Crystals that contain gallium and their mean nearest-neighbour distance, density and density of states at the Fermi level

We calculated the mean nearest-neighbour distance, density and density of states at the Fermi level of 10 crystals that contain gallium with PBE in GPAW. The results are collected in the table below.

| crystal | mean nearest-neighbour distance (Å) | density (g/cm³) | DOS at the Fermi level (states/eV per atom) |
|---|---|---|---|
| GaPt3 (Cu3Au type) | 2.79 | 17.78 | 0.75 |
| CaGa5 (F-43m) | 2.96 | 5.17 | 0.60 |
| GaInCo2Cu2 (P-6m2) | 2.46 | 8.75 | 0.56 |
| ZnCrGaFe (P4mm) | 2.58 | 7.47 | 0.48 |
| Sc3GaN (Pm-3m) | 2.37 | 4.31 | 0.45 |
| GaAs (NiAs type) | 2.71 | 6.05 | 0.43 |
| AlGaSbN (P3m1) | 2.14 | 4.92 | 0.40 |
| Li2GaPd (F-43m) | 2.65 | 5.53 | 0.37 |
| AlGaAsN (P3m1) | 2.08 | 4.48 | 0.15 |
| AlGaPN (Pmm2) | 2.09 | 3.74 | 0.02 |

GaPt3 has the highest density of states at the Fermi level, 0.75 states/eV per atom. AlGaPN has the lowest, 0.02 states/eV per atom. As a rule of thumb for this table, the larger the mean nearest-neighbour distance, the higher the density of states at the Fermi level. Not every pair of crystals follows it. GaAs and GaInCo2Cu2 do not follow this tendency. GaAs has the larger mean nearest-neighbour distance (2.71 Å against 2.46 Å), but its density of states at the Fermi level is lower (0.43 states/eV per atom against 0.56 states/eV per atom). Split the table in two groups. The 3 crystals that contain aluminium have a mean density of states at the Fermi level of 0.19 states/eV per atom, and all others have a mean of 0.52 states/eV per atom.